**Calculated distance to the site's neighbours and substitution energy: zirconium-doped crystals**

Calculations with PET-OMat-S in UPET gave distance to the site's neighbours and substitution energy for 19 zirconium-doped crystals. The table collects the results.

| crystal | crystal structure | defect | mean distance to neighbours (Å) | substitution energy (eV) |
|---|---|---|---|---|
| NbAlNi2 | Heusler | Zr-doped, cell of 32 atoms | 2.6639 | -0.818 |
| CdTe | zinc blende | Zr-doped, cell of 32 atoms | 2.8264 | 0.674 |
| YScInN3 | P3m1 | Zr-doped, cell of 24 atoms | 2.2871 | 0.232 |
| TiSi | Pnma | Zr-doped, cell of 32 atoms | 2.6966 | -0.085 |
| Al2O3 | C2/m | Zr-doped, cell of 30 atoms | 1.9587 | 1.408 |
| Sc3GaO6 | R-3 | Zr-doped, cell of 40 atoms | 2.1137 | 0.184 |
| Ta3Au | Pm-3n | Zr-doped, cell of 32 atoms | 3.0737 | -0.226 |
| HfNb2CN2 | P-3m1 | Zr-doped, cell of 24 atoms | 2.2662 | 0.104 |
| Hf3Ge2 | P4/mbm | Zr-doped, cell of 30 atoms | 2.8065 | -0.170 |
| ZnTe | zinc blende | Zr-doped, cell of 32 atoms | 2.8280 | 1.204 |
| ThCr2Si2 | I4/mmm | Zr-doped, cell of 25 atoms | 3.1720 | 0.452 |
| Ta2NbN3 | P-62c | Zr-doped, cell of 36 atoms | 2.2433 | -1.039 |
| YN | rock salt | Zr-doped, cell of 54 atoms | 2.3282 | -0.528 |
| Nb2C | CdI2 type | Zr-doped, cell of 27 atoms | 2.2632 | -0.066 |
| PbSe | rock salt | Zr-doped, cell of 32 atoms | 2.7907 | -0.742 |
| Ta4CN | P-3m1 | Zr-doped, cell of 24 atoms | 2.2637 | 0.084 |
| SnSe2 | – | Zr-doped, sheet, cell of 36 atoms | 2.7306 | -2.557 |
| Au | fcc | Zr-doped, cell of 27 atoms | 2.9261 | -1.769 |
| TiPd3 | Cu3Au type | Zr-doped, cell of 32 atoms | 2.8182 | -0.634 |

In this table the distance to the site's neighbours and the substitution energy show no clear relation. Averaged over the 5 crystals that contain nitrogen, the distance to the site's neighbours is 2.2777 Å. Averaged over the others, it is 2.6906 Å. All defects here carry no charge. Atoms are exchanged with the pure elements in the energy reference.